**Table of mean nearest-neighbour distance and density for crystals of space group Pmmm**

For 12 crystals of space group Pmmm I computed the mean nearest-neighbour distance and density with PBEsol. The calculations were carried out in GPAW, and the table summarizes the results. Unlike the other columns, the mean atomic mass is not a result of the calculations but is fixed by the formula.

| crystal | mean nearest-neighbour distance (Å) | density (g/cm³) | mean atomic mass (u) |
|---|---|---|---|
| K2SnPbIBr5 | 3.1120 | 3.8 | 93 |
| CdSn3Te3Se | 3.0110 | 6.7 | 116 |
| Ta3Nb3W2 | 2.7965 | 14.5 | 149 |
| Zr2SiGeTe8 | 2.7638 | 6.0 | 109 |
| ZrTi2NbGe4 | 2.6411 | 7.2 | 71 |
| ZrTi2NbSi4 | 2.5983 | 5.3 | 49 |
| NiCu8Pt3 | 2.5844 | 12.9 | 96 |
| MnFeCoPd | 2.5536 | 9.7 | 69 |
| MnFeCoPt | 2.5443 | 12.9 | 91 |
| MnFeCoNi | 2.4497 | 9.1 | 57 |
| Ti2Nb2CN3 | 2.1473 | 6.9 | 42 |
| SiGePb2O8 | 1.9388 | 7.7 | 54 |

Of the crystals in the table, K2SnPbIBr5 has the largest mean nearest-neighbour distance, 3.1120 Å, and SiGePb2O8 has the smallest, 1.9388 Å. I observe a general tendency for the mean nearest-neighbour distance to be larger in crystals whose mean atomic mass is higher, with some exceptions. An exception is MnFeCoPt: its mean atomic mass of 91 u is higher than that of ZrTi2NbSi4 (49 u), but its mean nearest-neighbour distance is smaller, 2.5443 Å compared with 2.5983 Å. In the series MnFeCoNi 2.4497 Å, MnFeCoPd 2.5536 Å, MnFeCoPt 2.5443 Å, where only one element changes down a group, the mean nearest-neighbour distance does not change in one direction throughout.